Using the unnamed code at the r2SCAN level, I obtained the mean nearest-neighbour distance and band gap for 7 crystals of space group P31m, as tabulated below. The column of mean atomic masses reflects only the composition given by each formula, not the calculations.

```
crystal,mean atomic mass (u),mean nearest-neighbour distance (Å),band gap (eV)
In6Sb3As2P,102.92,2.664,0.0
Al2Ga3InSb6,92.38,2.674,0.3
Al3Ga2InAs6,65.40,2.469,1.3
PtBi2,204.35,2.784,0.0
Al3Ga2InN6,34.94,1.921,2.6
Ga6As3P2N,59.92,2.217,0.2
Al3Ga2InP6,43.42,2.379,1.9
```

As a rule, though not without exceptions, the crystals with a higher mean atomic mass are those whose band gap is smaller. Compare Al2Ga3InSb6 and Ga6As3P2N. The mean atomic mass of Al2Ga3InSb6 is higher (92.38 u against 59.92 u), but its band gap is larger (0.3 eV against 0.2 eV), contrary to the tendency. The mean band gap is 1.5 eV for the 4 crystals that contain aluminium and 0.1 eV for those that do not. Down the group, the band gap drops at each step: Al3Ga2InN6 2.6 eV, Al3Ga2InP6 1.9 eV, Al3Ga2InAs6 1.3 eV.